Results for films with (001) faces: electron affinity, minimum direct gap and ionisation energy

This memo covers 16 films with (001) faces. For each, electron affinity, minimum direct gap and ionisation energy were calculated with HSE06, using VASP. Structures were not relaxed in these runs. They had been relaxed earlier with r2SCAN.

| crystal | crystal structure | film | electron affinity (eV) | minimum direct gap (eV) | ionisation energy (eV) |
|---|---|---|---|---|---|
| MgH2(001) | rutile | 13.5 Å | 1.7 | 4.91 | 6.080 |
| Cu2S(001) | P4_32_12 | 10.4 Å | 3.1 | 2.19 | 5.272 |
| PbSe(001) | rock salt | 12.4 Å | 3.3 | 1.54 | 4.799 |
| CdSb(001) | Pbca | 8.5 Å | 3.6 | 1.38 | 4.939 |
| SiSn(001) | Pmma | 12.2 Å, H-capped | 3.8 | 0.99 | 4.755 |
| KTcO4(001) | I4_1/a | 6.3 Å | 3.8 | 4.89 | 8.689 |
| CaC2(001) | I4/mmm | 9.5 Å | 3.9 | 3.15 | 7.008 |
| TiO2(001) | C2/m | 12.5 Å | 3.9 | 4.35 | 7.914 |
| GeSn(001) | Pmma | 6.2 Å, H-capped | 3.9 | 1.38 | 5.317 |
| Pb3Se2S(001) | Immm | 19.2 Å | 4.0 | 0.78 | 4.827 |
| CdO(001) | rock salt | 9.4 Å | 4.7 | 2.38 | 5.710 |
| RhPSe(001) | P2_13 | 11.6 Å | 4.8 | 0.75 | 5.460 |
| TaVO5(001) | P2_1/m | 12.4 Å | 5.0 | 2.18 | 6.855 |
| NaIO4(001) | I4_1/a | 5.9 Å | 5.2 | 4.36 | 9.574 |
| GeO2(001) | P4_12_12 | 9.0 Å | 5.2 | 3.96 | 9.183 |
| PbO2(001) | rutile | 5.1 Å | 6.0 | 1.69 | 7.492 |

The trend is positive. Crystals whose ionisation energy is higher usually show a larger minimum direct gap. The trend fails for RhPSe(001) and PbSe(001). Of the two, RhPSe(001) has the higher ionisation energy, at 5.460 eV against 4.799 eV. Yet its minimum direct gap of 0.75 eV is smaller than the 1.54 eV of PbSe(001). Mean minimum direct gap: 1.02 eV for the 3 crystals that contain selenium, 2.91 eV for the rest.